## Lattice parameter c, formation energy, volume per atom and lattice parameter b of crystals of space group Pmmn that contain phosphorus

The table below lists the lattice parameter c, formation energy, volume per atom and lattice parameter b of 7 crystals of space group Pmmn that contain phosphorus, calculated with PBE+U in VASP.

| crystal | c (Å) | formation energy (eV/atom) | volume per atom (Å³) | b (Å) |
|---|---|---|---|---|
| Eu2Cd2SiP | 9.608 | -0.429 | 25.22 | 14.796 |
| GdCu8As2P3 | 10.252 | -0.190 | 15.23 | 10.834 |
| GdNi8As2P3 | 9.705 | -0.544 | 13.28 | 10.588 |
| GdFe8AsP4 | 9.255 | -0.553 | 12.55 | 10.613 |
| GdNi8P5 | 9.343 | -0.648 | 12.54 | 10.425 |
| EuCo8P5 | 9.259 | -0.684 | 12.27 | 10.487 |
| GdCo8P5 | 9.203 | -0.722 | 12.08 | 10.420 |

The smallest lattice parameter b belongs to GdCo8P5, at 10.420 Å. The largest belongs to Eu2Cd2SiP, at 14.796 Å. On the whole, the lattice parameter b tends to be larger where the volume per atom is larger. GdNi8As2P3 and GdFe8AsP4 go against this. The volume per atom of GdNi8As2P3 is larger (13.28 Å³ against 12.55 Å³), but its lattice parameter b is smaller than that of GdFe8AsP4 (10.588 Å against 10.613 Å).